# Crystals of space group P4/nmm: formation energy, density of states near the Fermi level and mean nearest-neighbour distance

The table below lists the formation energy, density of states near the Fermi level and mean nearest-neighbour distance of 10 crystals of space group P4/nmm, as calculated with r2SCAN+rVV10 in VASP. The mean atomic mass requires no calculation of the kind described above, since it is fixed by the formula.

| crystal | formation energy (eV/atom) | mean atomic mass (u) | DOS within 0.2 eV of the Fermi level (states/eV per atom) | mean nearest-neighbour distance (Å) |
|---|---|---|---|---|
| SiSnTe | 0.216 | 91 | 0.370 | 2.8971 |
| CuSe | -0.127 | 71 | 0.684 | 2.4124 |
| ScHfAl | -0.221 | 83 | 0.840 | 2.9343 |
| NiSe | -0.247 | 69 | 1.284 | 2.3317 |
| Cd2TeSe | -0.495 | 108 | 0.218 | 2.8215 |
| ScHfSn | -0.589 | 114 | 0.564 | 2.9959 |
| CuO | -0.593 | 40 | 0.447 | 1.9286 |
| TiVGe | -0.641 | 57 | 0.526 | 2.5709 |
| ScHfSb | -0.768 | 115 | 0.762 | 2.9463 |
| SnO | -1.452 | 67 | 0.028 | 2.2214 |

In most cases, the crystals whose mean atomic mass is higher are also those whose mean nearest-neighbour distance is larger. One exception is NiSe. Its mean atomic mass of 69 u exceeds the 57 u of TiVGe, while its mean nearest-neighbour distance, at 2.3317 Å, is smaller than that of TiVGe, at 2.5709 Å. Of the crystals in the table, ScHfSn has the largest mean nearest-neighbour distance, at 2.9959 Å, and CuO the smallest, at 1.9286 Å.